## Point defects in crystals that contain gallium: distance to the site's neighbours and change in volume per atom

The distance to the site's neighbours and change in volume per atom in this table come from PBEsol calculations in the unnamed code and cover 6 point defects in crystals that contain gallium.

```
crystal,crystal structure,defect,mean distance to neighbours (Å),change in volume (%)
Ga3AlAs4,P-4m2,"16.7% Sn, +1% biaxial strain in the (001) plane",2.648,2.689
AlGa2InSbAs3,Cm,"Cd-doped, cell of 32 atoms",2.615,-0.475
Al2Ga5Sb7,Imm2,"Si-doped, cell of 28 atoms",2.632,0.597
Ga6P5N,Cm,"Sn-doped, cell of 36 atoms",2.258,1.479
GaN,wurtzite,25% Cl,2.942,22.747
GaCuSe2,I-42d,10% Tl,2.664,1.656
```

Crystals with a larger change in volume per atom mostly have a larger distance to the site's neighbours as well, though not in every case. One case against the trend: for Ga3AlAs4 with 16.7% Sn the change in volume per atom is 2.689 % and the distance to the site's neighbours is 2.648 Å, for GaCuSe2 with 10% Tl the change in volume per atom is 1.656 % and the distance to the site's neighbours is 2.664 Å. The larger change in volume per atom here comes with the smaller distance to the site's neighbours. The largest distance to the site's neighbours in the table belongs to GaN with 25% Cl (2.942 Å), the smallest to Sn-doped Ga6P5N (2.258 Å).